## Calculated band gap and net spin moment per atom for sheets that contain chlorine

For 7 sheets that contain chlorine, band gap and net spin moment per atom were computed using PBEsol in GPAW 26.7.0, and the results are collected below. All calculations start from structures relaxed with rev-vdW-DF2.

```
crystal              form  band gap (eV)  net moment per atom (μB)
MnCl2            3 layers          1.823                       1.7
MnGeCl6      single layer          0.753                       0.6
ScFeCl6      single layer          0.737                       0.6
MoCl3            2 layers          0.315                       0.2
FeCl2            2 layers          0.000                       1.3
Fe2AsCl      single layer          0.000                       1.2
Mn2As3P2Cl3  single layer          0.000                       0.8
```

The net spin moment per atom ranges from 0.2 μB for MoCl3 to 1.7 μB for MnCl2. No clear relation between band gap and net spin moment per atom shows up in this table.